We calculate the volume per atom and density of 13 crystals of space group Pm-3m with PBE, using VASP, and collect the results in the table below. Only the mean atomic mass derives from the formula itself, not from the calculations.

```
crystal	volume per atom (Å³)	density (g/cm³)	mean atomic mass (u)
Mg3PN	14.59	2.68	23.58
C3BrN	9.87	4.37	25.99
ScTi3N3	11.42	4.79	32.94
Na3BrO	19.62	2.79	32.97
MoSi4	21.41	3.23	41.66
Y3BO4	14.77	4.80	42.69
Mg4TlF3	17.70	4.21	44.82
Ga3InN	17.77	6.32	67.60
Sc4Hf	25.14	4.73	71.66
CaSn4	37.85	4.52	102.98
Tm3BF	20.16	8.84	107.32
Ta3BeAl	20.28	9.48	115.77
Au	20.74	15.77	196.97
```

The mean atomic mass mostly increases along with the volume per atom: a larger volume per atom usually comes with a higher mean atomic mass. The tendency does not hold for MoSi4 and Ga3InN. With a volume per atom of 21.41 Å³, MoSi4 exceeds Ga3InN (17.77 Å³) in this respect, but its mean atomic mass of 41.66 u is lower than that of Ga3InN, which is 67.60 u.